**A table of films with (11-20) faces that contain rhodium: surface energy and mean nearest-neighbour distance**

Using PET-MAD-S 1.6 in UPET, we calculated the surface energy and mean nearest-neighbour distance of 7 films with (11-20) faces that contain rhodium, and the results are collected in the table below.

| crystal | crystal structure | film | surface energy (J/m²) | mean nearest-neighbour distance (Å) |
|---|---|---|---|---|
| TiRh(11-20) | WC type | 5.7 Å | 2.18 | 2.5535 |
| Zr2Rh2BiSb(11-20) | R3m | 4.5 Å | 1.50 | 2.5622 |
| PtRh(11-20) | R-3m | 9.5 Å | 2.35 | 2.6527 |
| Rh(11-20) | hcp | 5.5 Å | 2.71 | 2.5976 |
| Cs4CuRhC4(11-20) | P-3m1 | 11.2 Å | 0.24 | 2.1328 |
| RhRu(11-20) | WC type | 6.7 Å | 3.05 | 2.5740 |
| RhF3(11-20) | R-3c | 12.2 Å | 1.37 | 1.9546 |

The surface energy and the mean nearest-neighbour distance move together for most of these crystals, a higher surface energy generally coming with a larger mean nearest-neighbour distance. One pair that breaks the pattern is RhRu(11-20) and PtRh(11-20). Although RhRu(11-20) has a higher surface energy (3.05 J/m², compared with 2.35 J/m² for PtRh(11-20)), its mean nearest-neighbour distance is smaller (2.5740 Å, compared with 2.6527 Å). For mean nearest-neighbour distance, PtRh(11-20) sits at the upper end of the table with 2.6527 Å and RhF3(11-20) at the lower end with 1.9546 Å.